# Calculated minimum direct gaps for crystals of space group P3m1 that contain sulfur

For this table we calculated the minimum direct gaps of 8 crystals of space group P3m1 that contain sulfur, using TASK as implemented in GPAW. The structures used here were relaxed beforehand with PBE. No calculation was needed for the mean atomic mass, because it is set by the formula of each crystal.

\begin{tabular}{lrr}
\hline
crystal & mean atomic mass (u) & minimum direct gap (eV) \\
\hline
Mg2SeS & 40 & 5.249 \\
MgZnSeS & 50 & 3.302 \\
Zn3CdS4 & 55 & 3.049 \\
Zn2SeS & 60 & 2.994 \\
Zn6Te2SeS3 & 69 & 1.552 \\
Zn2TeS & 73 & 1.565 \\
Zn2HgSeS2 & 79 & 0.683 \\
Cd2SeS & 84 & 2.118 \\
\hline
\end{tabular}

Crystals with a larger minimum direct gap tend to have a lower mean atomic mass, though not in every case. An example that goes the other way: the minimum direct gap of Cd2SeS (2.118 eV) is larger than that of Zn6Te2SeS3 (1.552 eV), and still Cd2SeS has a higher mean atomic mass, 84 u compared with 69 u. Among the crystals in the table, Mg2SeS has the largest minimum direct gap at 5.249 eV, and Zn2HgSeS2 has the smallest at 0.683 eV.